Calculations with r2SCAN, carried out in the unnamed code, yielded the surface energy, ionisation energy, mean nearest-neighbour distance and minimum direct gap of the 18 films with (110) faces that contain nitrogen shown in the table.

| crystal | crystal structure | film | surface energy (J/m²) | ionisation energy (eV) | mean nearest-neighbour distance (Å) | minimum direct gap (eV) |
|---|---|---|---|---|---|---|
| Ba3ZnN2O(110) | P4/mmm | 8.6 Å | 0.43 | 2.410 | 2.267 | 0.78 |
| NbN(110) | I4_1md | 13.4 Å | 2.95 | 2.945 | 2.169 | 0.48 |
| YSc3InN5(110) | I4mm | 9.2 Å | 1.09 | 3.594 | 2.217 | 1.09 |
| ScN(110) | zinc blende | 10.3 Å | 1.73 | 3.724 | 2.058 | 2.19 |
| ScAlN2(110) | P4/mmm | 8.6 Å | 1.12 | 3.731 | 2.065 | 1.84 |
| YScInN3(110) | I4mm | 7.0 Å | 1.03 | 3.777 | 2.248 | 1.18 |
| ScInN2(110) | P4/mmm | 11.4 Å | 1.11 | 3.859 | 2.242 | 0.95 |
| Sc3In2N5(110) | C2/m | 9.1 Å | 2.37 | 4.097 | 2.119 | 1.00 |
| La2SeNF(110) | C2/m | 11.4 Å | 0.92 | 4.646 | 2.461 | 2.41 |
| HfNF(110) | half-Heusler | 16.3 Å | 1.20 | 5.153 | 2.161 | 3.85 |
| Mg2SbN3(110) | Cmc2_1 | 5.1 Å | 1.78 | 5.360 | 1.966 | 1.10 |
| LiGe2N3(110) | Cmc2_1 | 4.8 Å | 1.52 | 5.545 | 1.818 | 2.57 |
| Ga3AsN2(110) | Cmc2_1 | 10.3 Å | 0.92 | 5.632 | 2.012 | 1.76 |
| AlN(110) | zinc blende | 12.4 Å | 2.52 | 5.816 | 1.854 | 3.56 |
| GaN(110) | zinc blende | 11.3 Å | 2.02 | 5.918 | 1.911 | 1.97 |
| ZnCN2(110) | I-42d | 12.4 Å | 0.42 | 6.308 | 1.398 | 3.90 |
| BN(110) | zinc blende | 7.6 Å | 2.98 | 6.810 | 1.510 | 3.72 |
| Si2N2O(110) | Cmc2_1 | 18.8 Å | 2.03 | 6.923 | 1.655 | 4.53 |

The highest ionisation energy in the table is found for Si2N2O(110) (6.923 eV), the lowest for Ba3ZnN2O(110) (2.410 eV). A general tendency is observed for the mean nearest-neighbour distance to fall as the ionisation energy rises.

The tendency is not followed by La2SeNF(110) and NbN(110). Although the ionisation energy of La2SeNF(110) is higher (4.646 eV against 2.945 eV), its mean nearest-neighbour distance is larger than that of NbN(110) (2.461 Å against 2.169 Å). A similar exception is presented by ScInN2(110) in comparison with ScN(110). Although a higher ionisation energy is computed for ScInN2(110) (3.859 eV, against 3.724 eV for ScN(110)), a mean nearest-neighbour distance of 2.242 Å is obtained, which is larger than the value of 2.058 Å for ScN(110). The 6 crystals that contain scandium have a mean ionisation energy of 3.797 eV, against 5.289 eV for the remaining ones.